The following table reports calculated values of the ionisation energy, band gap and electron affinity for 15 films with (100) faces, obtained at the HSE06 level in VASP. Structural relaxation preceded the calculations and was performed with LDA.

| crystal | crystal structure | film | ionisation energy (eV) | band gap (eV) | electron affinity (eV) |
|---|---|---|---|---|---|
| Sc2GeTe2Se2(100) | Imm2 | 5.6 Å | 4.8 | 1.1 | 3.7 |
| Si3Ge(100) | C2/m | 18.9 Å, H-capped | 5.0 | 1.4 | 3.6 |
| In3SbAsP(100) | Imm2 | 8.6 Å | 5.0 | 1.4 | 3.6 |
| Bi2Se3(100) | Pnma | 5.8 Å | 5.8 | 1.5 | 4.2 |
| GaInSb2(100) | Pmn2_1 | 8.8 Å | 5.1 | 1.6 | 3.6 |
| Hf3Sn2O10(100) | – | 9 Å, Sn at the surface | 6.4 | 1.9 | 4.5 |
| SiGe2(100) | Pmn2_1 | 7.8 Å, H-capped | 4.9 | 1.9 | 3.0 |
| Pb5SeS4(100) | I4/mmm | 4.2 Å | 5.2 | 2.3 | 2.9 |
| SiSn(100) | Pmma | 4.1 Å, H-capped | 5.3 | 2.5 | 2.8 |
| BaBiClO2(100) | Cmcm | 11.6 Å | 6.8 | 3.1 | 3.7 |
| Hf3Ti2O10(100) | – | 9 Å, Ti at the surface | 6.7 | 3.1 | 3.6 |
| Ga2S3(100) | Imm2 | 7.3 Å | 7.1 | 3.4 | 3.7 |
| CeO2(100) | I4_1/amd | 8.5 Å | 6.1 | 3.5 | 2.6 |
| TiO2(100) | C2/m | 17.3 Å | 8.5 | 4.4 | 4.1 |
| HfO2(100) | – | 9 Å, Hf at the surface | 6.0 | 4.6 | 1.4 |

In most of these crystals a larger band gap is matched by a higher ionisation energy, although this holds as a tendency rather than a rule. One departure from the trend concerns HfO2(100) and BaBiClO2(100). Although the band gap of HfO2(100) is larger, at 4.6 eV compared with 3.1 eV, its ionisation energy is lower, 6.0 eV against 6.8 eV. A mean band gap of 3.4 eV is found for the 6 crystals that contain oxygen, whereas the others reach an average of 1.9 eV.